**Calculated minimum direct gaps of crystals that contain sulfur**

This table records the minimum direct gaps calculated for 12 crystals that contain sulfur. GPAW was used with PBE throughout. Before these calculations, all structures had been relaxed with PBEsol. The mean atomic mass was taken from the formula and was not calculated.

```
crystal	structure	minimum direct gap (eV)	mean atomic mass (u)
Li2S	antifluorite	4.4	15.31
LiScS2	R-3m	2.4	29.00
SiS2	C2	2.4	30.74
Li6InAuS4	R-3	1.5	40.14
K5AgS3	P-62m	1.3	44.39
RbScS2	R-3m	2.5	48.64
Mg3Cd3TeS5	P3m1	0.3	58.17
HfTiS4	P-4m2	0.4	59.10
CdZnS2	P-6m2	0.9	60.48
Zn3HgS4	P3m1	1.0	65.62
SnS	Pnma	0.8	75.38
GeSnTeS	R3m	0.2	87.75
```

The largest minimum direct gap in the table, 4.4 eV, was found for Li2S. The smallest, 0.2 eV, was found for GeSnTeS. In most cases, a larger minimum direct gap went with a lower mean atomic mass.

Zn3HgS4 and Mg3Cd3TeS5 went against this. With a minimum direct gap of 1.0 eV, Zn3HgS4 exceeded Mg3Cd3TeS5, at 0.3 eV, yet the mean atomic mass of Zn3HgS4 was 65.62 u and thus higher than the 58.17 u of Mg3Cd3TeS5. A further exception was found for RbScS2 and Li6InAuS4: RbScS2 had the larger minimum direct gap (2.5 eV against 1.5 eV), yet its mean atomic mass was higher than that of Li6InAuS4 (48.64 u against 40.14 u).